Calculated with PBE+D3(BJ) in the unnamed plane-wave code, the density of states at the Fermi level and maximum atomic spin moment of 6 crystals that contain selenium are set out below.

| crystal | structure | DOS at the Fermi level (states/eV per atom) | max. spin moment of an atom (μB) |
|---|---|---|---|
| VMoSe3S | P3m1 | 0.2 | 0.759 |
| VWSe2S2 | P3m1 | 0.2 | 0.658 |
| VSeS | P-3m1 | 0.3 | 0.692 |
| MgTiP2Se6 | C2 | 0.6 | 0.749 |
| VBiSe4 | P-6m2 | 0.5 | 0.965 |
| ReMoSe2S2 | P-6m2 | 0.4 | 0.297 |

The largest maximum atomic spin moment in the table belongs to VBiSe4, at 0.965 μB, and the smallest to ReMoSe2S2, at 0.297 μB. There is no evident connection here between maximum atomic spin moment and density of states at the Fermi level.